### Calculated distance to the site's neighbours and substitution energy for point defects in crystals that contain oxygen

The table lists 6 point defects in crystals that contain oxygen with their distance to the site's neighbours and substitution energy, calculated with MACE-MPA-0 in MACE 0.3.16.

```
crystal     crystal structure                      defect  mean distance to neighbours (Å)  substitution energy (eV)
Sr2CuO4                I4/mmm   N-doped, cell of 35 atoms                            1.832                     4.237
Ba2LaCu3O7               Pmmm   N-doped, cell of 26 atoms                            1.883                     4.148
ZnGeO3                    R3c  Ga-doped, cell of 40 atoms                            1.964                    −0.906
Zn3CdO4                  P3m1  Cu-doped, cell of 32 atoms                            2.040                     2.236
LaCu7O12                 Im-3  Zn-doped, cell of 40 atoms                            2.073                    −1.109
KCaCO3F                 P-6m2  Rb-doped, cell of 28 atoms                            2.944                     0.187
```

Crystals with a larger distance to the site's neighbours mostly have a lower substitution energy. The tendency does not hold for Cu-doped Zn3CdO4 and Ga-doped ZnGeO3. Although Cu-doped Zn3CdO4 has the larger distance to the site's neighbours, 2.040 Å compared with 1.964 Å, its substitution energy of 2.236 eV is higher than the −0.906 eV of Ga-doped ZnGeO3. Of all entries, N-doped Sr2CuO4 has the highest substitution energy (4.237 eV) and Zn-doped LaCu7O12 has the lowest (−1.109 eV). Each defect energy is for a neutral defect, with the pure elements as the source and sink of atoms.